**Calculated shear modulus and density of crystals that contain tungsten**

The following table contains the shear modulus and density of 7 crystals that contain tungsten. All values are calculated, using MACE-MPA-0 in MACE.

\begin{tabular}{lrrr}
\hline
crystal & structure & shear modulus (GPa) & density (g/cm³) \\
\hline
WN & WC type & 214.6 & 16.70 \\
TaWSi2Ge2 & P4/mmm & 115.7 & 10.56 \\
Zr2HfTaNb4W4 & Pmm2 & 66.5 & 11.99 \\
TiAl4W & Amm2 & 59.7 & 6.16 \\
NbIr2WO8 & Pmmm & 74.3 & 9.31 \\
HfNbW2C4 & Pmm2 & 120.3 & 12.77 \\
AlWS4 & Cmmm & 29.4 & 4.89 \\
\hline
\end{tabular}

The highest density in the table belongs to WN, at 16.70 g/cm³. The lowest belongs to AlWS4, at 4.89 g/cm³. A higher density generally goes together with a higher shear modulus in this table. Zr2HfTaNb4W4 and TaWSi2Ge2 run against this tendency. Zr2HfTaNb4W4 has the higher density of the two (11.99 g/cm³ against 10.56 g/cm³), yet its shear modulus is lower (66.5 GPa against 115.7 GPa).